Crystals of space group Immm and their mean nearest-neighbour distance and density

The table below lists the mean nearest-neighbour distance and density of 9 crystals of space group Immm, as calculated with r2SCAN in VASP.

| crystal | mean nearest-neighbour distance (Å) | density (g/cm³) |
|---|---|---|
| VPt2 | 2.69 | 16.91 |
| Ta2GeC | 2.26 | 12.26 |
| Zr4Hf3N7 | 2.25 | 10.01 |
| Pb5Se2S3 | 3.00 | 7.71 |
| Ag3SF2 | 2.38 | 6.86 |
| InTe | 2.93 | 6.69 |
| BaMg2O3 | 2.15 | 4.92 |
| ZrSi3O8 | 1.81 | 4.62 |
| Ca5Se4S | 2.93 | 3.55 |

The extremes of the mean nearest-neighbour distance in this set are Pb5Se2S3, at 3.00 Å, and ZrSi3O8, at 1.81 Å, the former being the largest and the latter the smallest. The density and the mean nearest-neighbour distance show no evident connection across these crystals.